The following table contains calculated values of the minimum optical phonon frequency, density and maximum zone-centre phonon frequency without LO shift for 9 crystals of space group P6_3mc. The calculations were carried out in UPET 0.3.1 with PET-OMat-S+D3(BJ).

| crystal | min. optical phonon at Γ (cm⁻¹) | density (g/cm³) | max. phonon at Γ, no LO shift (cm⁻¹) |
|---|---|---|---|
| ZnPbTe2 | 14.04 | 6.4 | 202.56 |
| GaInTe2 | 18.78 | 5.6 | 240.27 |
| GaInS2 | 22.07 | 4.3 | 318.14 |
| SnSeS | 25.37 | 5.3 | 322.07 |
| SnS2 | 27.38 | 4.5 | 357.62 |
| MgZnSe2 | 32.02 | 4.2 | 334.39 |
| Al3As2P | 45.15 | 3.3 | 457.11 |
| NaFeN | 54.78 | 4.1 | 632.10 |
| VGaC2 | 69.58 | 5.0 | 855.28 |

The density ranges from 3.3 g/cm³ for Al3As2P to 6.4 g/cm³ for ZnPbTe2. As a rule, the crystals with the higher minimum optical phonon frequency are those with the lower density. VGaC2 and MgZnSe2 run against this tendency. Although VGaC2 has the higher minimum optical phonon frequency (69.58 cm⁻¹, compared with 32.02 cm⁻¹ for MgZnSe2), its density of 5.0 g/cm³ is higher than the 4.2 g/cm³ of MgZnSe2.